I calculated the volumes per atom for 9 crystals of space group C2 with r2SCAN+D3(BJ), using VASP, and put the results in the table below. Mean atomic mass is just worked out from the formula, so it isn't a computed result like the other columns.

```json
[
  {"crystal": "MnH4SCl2O", "mean atomic mass (u)": 19.8, "volume per atom (Å³)": 14.644},
  {"crystal": "VAgP2Se6", "mean atomic mass (u)": 69.5, "volume per atom (Å³)": 23.138},
  {"crystal": "AuSbP2Se6", "mean atomic mass (u)": 85.5, "volume per atom (Å³)": 25.511},
  {"crystal": "K2Hg3Ge2S8", "mean atomic mass (u)": 72.1, "volume per atom (Å³)": 25.701},
  {"crystal": "TiBr2Cl2", "mean atomic mass (u)": 55.7, "volume per atom (Å³)": 27.025},
  {"crystal": "Zr3Te2Se2S2", "mean atomic mass (u)": 83.4, "volume per atom (Å³)": 27.166},
  {"crystal": "TeSe2", "mean atomic mass (u)": 95.2, "volume per atom (Å³)": 28.864},
  {"crystal": "TeSe", "mean atomic mass (u)": 103.3, "volume per atom (Å³)": 30.307},
  {"crystal": "BiSbTe2Se", "mean atomic mass (u)": 133.0, "volume per atom (Å³)": 32.398}
]
```

The largest volume per atom here belongs to BiSbTe2Se, at 32.398 Å³. The smallest volume per atom belongs to MnH4SCl2O, at 14.644 Å³. As a rule, a larger volume per atom goes along with a higher mean atomic mass in this table, though it doesn't hold for every pair. TiBr2Cl2 doesn't fit that tendency. Its volume per atom is larger than that of AuSbP2Se6 (27.025 Å³ against 25.511 Å³), yet its mean atomic mass is lower (55.7 u against 85.5 u).